This table contains calculated values of the mean nearest-neighbour distance, lattice thermal conductivity at 300 K and density for 12 crystals of space group I-4m2. The calculations were made with PET-MAD-S 1.6 in UPET. Unlike the other values, the mean atomic mass is obtained from the formula alone.

```
crystal,mean nearest-neighbour distance (Å),lattice thermal conductivity at 300 K (W/(m K)),density (g/cm³),mean atomic mass (u)
Zn3SeS2,2.36,18,4.6,57
MgCd2S3,2.50,9,3.9,58
AlB2N3,1.65,200,3.5,15
Al2GaAs3,2.46,41,4.2,58
MgHg4S5,2.53,1,6.4,99
Al2GaN3,1.90,129,4.3,28
ZnCd2SeS2,2.47,6,4.9,72
GaIn2AsP2,2.49,22,4.9,73
Cd3SeS2,2.57,7,5.0,80
Al3Ga2Sb5,2.67,32,4.7,83
Al2GaP3,2.37,47,2.9,36
Si2Ge,2.38,77,3.4,43
```

The lattice thermal conductivity at 300 K mostly decreases as the mean atomic mass increases. An exception is Al3Ga2Sb5: its mean atomic mass is higher than that of MgCd2S3 (83 u against 58 u), yet its lattice thermal conductivity at 300 K is higher (32 W/(m K) against 9 W/(m K)). Crystals that contain sulfur, 5 in number, have a mean lattice thermal conductivity at 300 K of 8 W/(m K). For the others the mean is 78 W/(m K). Among the crystals listed, the lattice thermal conductivity at 300 K is highest for AlB2N3 at 200 W/(m K) and lowest for MgHg4S5 at 1 W/(m K).